**Bulk modulus, birefringence and refractive index of crystals that contain lithium**

The values of bulk modulus, birefringence and refractive index below were calculated, not measured. They cover 16 crystals that contain lithium and were obtained with PBE in VASP 6.6.1.

```
crystal     structure  bulk modulus (GPa)  birefringence, extraordinary less ordinary index  long-wavelength refractive index
Li2TaPO6          R-3              185.04                                            0.0897                              2.16
Li2TaSbO6          R3              137.98                                            0.0568                              2.16
LiTa2AgO6          R3              110.83                                           -0.0237                              2.39
Li2NbPO6           R3               91.06                                           -0.3764                              2.04
Li2NbAsO6          R3               84.88                                           -0.4153                              2.09
LiTaO3            R-3               84.18                                           -0.3643                              2.03
LiNbO3            R-3               82.21                                           -0.4242                              2.09
LiYSO            P3m1               81.59                                            0.3198                              2.11
K2LiAlF6        Fm-3m               48.43                                            0.0000                              1.43
Li8Se3S         Pm-3m               35.39                                            0.0000                              2.06
SrLi3AlTe4      P-43m               30.23                                            0.0000                              2.37
KLi2PS4         I-42m               28.58                                            0.0077                              2.01
Li6CdCl8        Fm-3m               26.96                                            0.0000                              1.75
LiBr        rock salt               25.83                                            0.0000                              1.85
Li4I3Cl         Pm-3m               21.35                                            0.0000                              1.95
Na3LiCl4        P-43m               18.49                                            0.0000                              1.47
```

As a tendency, a higher refractive index goes with a higher bulk modulus. The tendency does not hold for SrLi3AlTe4 and Li2NbPO6. SrLi3AlTe4 has a higher refractive index (2.37 vs. 2.04). Its bulk modulus is nonetheless lower (30.23 GPa vs. 91.06 GPa).

With a refractive index of 2.39, LiTa2AgO6 nearly matches SrLi3AlTe4 at 2.37. The bulk modulus is 110.83 GPa for LiTa2AgO6 but 30.23 GPa for SrLi3AlTe4. Li2TaPO6 has the highest bulk modulus in the table, at 185.04 GPa. Na3LiCl4 has the lowest, at 18.49 GPa.